### Screening point defects in crystals that contain tellurium by gap between filled and empty levels and maximum atomic spin moment

The gap between filled and empty levels and maximum atomic spin moment shown below for 11 point defects in crystals that contain tellurium were calculated with HSE06, with every run done in VASP. The atomic positions and cell shapes had already been relaxed with PBE, not with the method used for these calculations.

\begin{tabular}{lrrrr}
\hline
crystal & crystal structure & defect & gap between filled and empty levels (eV) & max. spin moment of an atom (μB) \\
\hline
CrGeTe3 & – & 25\% V, sheet & 1.01 & 3.439 \\
Ba4In2Te2S5 & P4/mbm & In vacancy, cell of 25 atoms & 0.68 & 0.431 \\
Al4Ga2Te3Se3 & – & 25\% Pb, sheet & 0.58 & 0.202 \\
Cd5HgTe4Se2 & P3m1 & Bi-doped, cell of 36 atoms & 0.31 & 0.283 \\
BiSbTe2Se & – & Sb vacancy, sheet, cell of 34 atoms & 0.19 & 0.182 \\
Mg2ZnCd3Te6 & C222 & 8.33\% Sb & 0.14 & 0.258 \\
HgZnTe2 & P-4m2 & 5\% Bi & 0.11 & 0.221 \\
GeSb2Te2Se2 & – & Ge-on-Sb antisite (next to 6 Te), sheet, cell of 28 atoms & 0.00 & 0.140 \\
BiSbTe3 & – & Te-on-Bi antisite, sheet, cell of 35 atoms & 0.00 & 0.080 \\
KLaTe2 & R-3m & K interstitial, cell of 29 atoms & 0.00 & 0.102 \\
TlBiTe2 & R-3m & Zn-doped, cell of 28 atoms & 0.00 & 0.186 \\
\hline
\end{tabular}

Crystals with a larger gap between filled and empty levels tend to have a larger maximum atomic spin moment as well, though not without exceptions. Al4Ga2Te3Se3 with 25% Pb goes against the trend when set beside Mg2ZnCd3Te6 with 8.33% Sb. Its gap between filled and empty levels is larger, 0.58 eV against 0.14 eV, while its maximum atomic spin moment is smaller, 0.202 μB against 0.258 μB. At the two ends of the maximum atomic spin moment range stand CrGeTe3 with 25% V, at the top with 3.439 μB, and the Te-on-Bi antisite in BiSbTe3, at the bottom with 0.080 μB.